# Volume per atom and density of crystals of four elements

The table lists the volume per atom and density of 9 crystals of four elements, calculated with vdW-DF-C09 in SIESTA 5.4.2. The mean atomic mass is not a calculated result. It follows directly from the formula.

\begin{tabular}{lrrrr}
\hline
crystal & structure & mean atomic mass (u) & volume per atom (Å³) & density (g/cm³) \\
\hline
GaInSbAs & Pmm2 & 95.31 & 28.99 & 5.46 \\
In3AgSb2Te2 & P-4m2 & 118.88 & 34.65 & 5.70 \\
SrNb2SnO6 & P4/mmm & 48.81 & 13.12 & 6.18 \\
Zr4Hf4C3N5 & Cm & 74.06 & 12.04 & 10.21 \\
ReWMo2S8 & P-6m2 & 68.20 & 17.24 & 6.57 \\
Sc2GaInO6 & P-3m1 & 37.04 & 12.30 & 5.00 \\
Au2HgSnSe4 & I-42m & 128.64 & 27.81 & 7.68 \\
Sr2HfTiO6 & P4/mmm & 49.76 & 12.86 & 6.43 \\
NiPd3Ru2Si3 & Pm & 73.82 & 13.41 & 9.14 \\
\hline
\end{tabular}

In3AgSb2Te2 has the largest volume per atom in the table, 34.65 Å³, and Zr4Hf4C3N5 has the smallest volume per atom, 12.04 Å³. Crystals with a higher mean atomic mass mostly have a larger volume per atom as well.

The tendency does not hold for Zr4Hf4C3N5 and SrNb2SnO6. Although Zr4Hf4C3N5 has a higher mean atomic mass (74.06 u against 48.81 u), its volume per atom of 12.04 Å³ is smaller than the 13.12 Å³ of SrNb2SnO6. Averaged over the 3 crystals that contain oxygen, the volume per atom is 12.76 Å³. For the rest it is 22.36 Å³.

Calculations of this kind do not show whether all of these crystals can be made. Some of them exist only on paper.